### Density of states near the Fermi level, mean nearest-neighbour distance, density and formation energy of crystals of three elements

This page collects the calculated density of states near the Fermi level, mean nearest-neighbour distance, density and formation energy of 10 crystals of three elements, obtained with PBE in GPAW 26.7.0.

```
crystal	DOS within 0.2 eV of the Fermi level (states/eV per atom)	mean nearest-neighbour distance (Å)	density (g/cm³)	formation energy (eV/atom)
AlTlBi2 (P4/mmm)	0.56	3.26	9.3	0.1220
BaNi2P2 (I4/mmm)	0.73	2.48	5.6	-0.7970
CuAg2Bi (P3m1)	0.37	2.78	9.9	0.2454
HfNbGa4 (Pmmm)	0.44	2.66	8.8	-0.2027
TiRuSi2 (P4/mmm)	0.60	2.66	6.2	-0.4349
Ta2Al5Cu (P4/mmm)	0.51	2.71	7.3	-0.1988
Pt2SiGe (Pmn2_1)	0.25	2.48	12.6	-0.5525
Al2CuPt (P4/mmm)	0.30	2.63	9.2	-0.5705
ScAl2As3 (P-6m2)	0.23	2.65	4.6	-0.5523
ZnAl4Pd (I422)	0.37	2.62	4.8	-0.2800
```

Where the mean nearest-neighbour distance is larger, the formation energy is usually higher too. Not all crystals follow this. ScAl2As3 has a larger mean nearest-neighbour distance than ZnAl4Pd (2.65 Å against 2.62 Å) but a lower formation energy (−0.5523 eV/atom against −0.2800 eV/atom).